## Calculated elastic constant C44, elastic constant C13 and Young's modulus for crystals of space group P-4m2 that contain gallium

Let's start with the table. It holds the elastic constant C44, elastic constant C13 and Young's modulus of 16 crystals of space group P-4m2 that contain gallium, all computed with PET-OMAD-S in UPET.

\begin{tabular}{lrrr}
\hline
crystal & C44 (GPa) & C13 (GPa) & Young's modulus (GPa) \\
\hline
GaInN2 & 95.10 & 123.8 & 183 \\
Y3GaN4 & 45.83 & 113.5 & 83 \\
Zr2Al3Ga3 & 60.44 & 68.4 & 131 \\
Ga2AsN & 64.77 & 65.3 & 155 \\
Ga4SbP2N & 49.77 & 64.1 & 101 \\
GaInP2 & 45.26 & 54.9 & 89 \\
GaBSb2 & 48.00 & 50.8 & 97 \\
GaInAsP & 42.02 & 49.0 & 84 \\
AlGa2InAs4 & 41.75 & 47.8 & 81 \\
Ga3InAs4 & 41.74 & 46.5 & 81 \\
GaInAs2 & 37.69 & 44.8 & 75 \\
GaIn3As4 & 34.56 & 43.4 & 66 \\
Ga3InSb4 & 31.04 & 35.6 & 60 \\
GaAlSb2 & 36.34 & 35.4 & 70 \\
GaInSb2 & 29.86 & 33.0 & 58 \\
GaIn5Bi6 & 19.67 & 32.3 & 36 \\
\hline
\end{tabular}

The elastic constant C44 and the Young's modulus mostly go up together here. Where the elastic constant C44 is higher, the Young's modulus is usually higher too. Not every pair fits. For Y3GaN4 the elastic constant C44 is 45.83 GPa and for GaInP2 it is 45.26 GPa, so Y3GaN4 is ahead there. Its Young's modulus, however, is lower: 83 GPa for Y3GaN4, 89 GPa for GaInP2. The Young's modulus spans from 36 GPa for GaIn5Bi6 up to 183 GPa for GaInN2.